This page collects the band gaps of 14 crystals that contain selenium, as calculated with TASK in VASP. Structures were not relaxed in these runs but taken from a prior relaxation with HSE06+D3. The mean atomic mass depends only on the formula, so it is not an outcome of the calculations.

\begin{tabular}{lrrr}
\hline
crystal & structure & mean atomic mass (u) & band gap (eV) \\
\hline
Se2C & Cmce & 57 & 3.2 \\
BiSe2 & C2/m & 122 & 1.5 \\
PH2SeC8F3 & P-1 & 18 & 1.9 \\
Se2C & P4\_2/mnm & 57 & 3.3 \\
H4SeCN2 & Pmc2\_1 & 15 & 4.0 \\
SeC & Pnma & 45 & 3.7 \\
In2TeSe & P-3m1 & 109 & 1.3 \\
Se2C & Pbcn & 57 & 3.1 \\
In8Se5S3 & Cm & 88 & 1.7 \\
Se2C & rutile & 57 & 3.3 \\
AsSe2 & C2 & 78 & 1.8 \\
Sb2TeSe2 & R3m & 106 & 0.8 \\
SeCO & R3m & 36 & 5.3 \\
InSe & R3m & 97 & 1.6 \\
\hline
\end{tabular}

On the whole, crystals with a larger band gap have a lower mean atomic mass, though the trend is not strict. Comparing Se2C (P4_2/mnm) and PH2SeC8F3 shows an exception. The band gap is larger for Se2C (P4_2/mnm) (3.3 eV) than for PH2SeC8F3 (1.9 eV). The mean atomic mass, however, is higher for Se2C (P4_2/mnm) (57 u) than for PH2SeC8F3 (18 u). In this set, Sb2TeSe2 has the smallest band gap, at 0.8 eV, and SeCO the largest band gap, at 5.3 eV. Taking only the 8 crystals that contain carbon, the mean band gap is 3.5 eV. For the others it is 1.4 eV.